# Computed formation energy and mean nearest-neighbour distance of crystals that contain germanium

This page collects the formation energy and mean nearest-neighbour distance of 9 crystals that contain germanium, as calculated with PBEsol in SIESTA 5.4.2.

| crystal | formation energy (eV/atom) | mean nearest-neighbour distance (Å) |
|---|---|---|
| Ni4SiGe (Pmn2_1) | -0.4794 | 2.334 |
| Ge3Sn (P-6m2) | 0.0449 | 2.519 |
| Si3Ge3Sn4 (Imm2) | 0.1072 | 2.550 |
| Li2CuGe (F-43m) | -0.3253 | 2.553 |
| HfTiGe2 (Pmn2_1) | -0.6834 | 2.620 |
| ZrW3Si7Ge (I4mm) | -0.3968 | 2.641 |
| GeTe (R3m) | -0.1177 | 2.859 |
| Ge2TeSe (P4/mmm) | -0.1585 | 2.904 |
| GeBi2Te4 (R-3m) | -0.0361 | 3.038 |

Across these crystals, the mean nearest-neighbour distance and the formation energy do not appear to be related in any obvious way. GeBi2Te4 has the largest mean nearest-neighbour distance in the table, at 3.038 Å, while Ni4SiGe has the smallest mean nearest-neighbour distance, at 2.334 Å.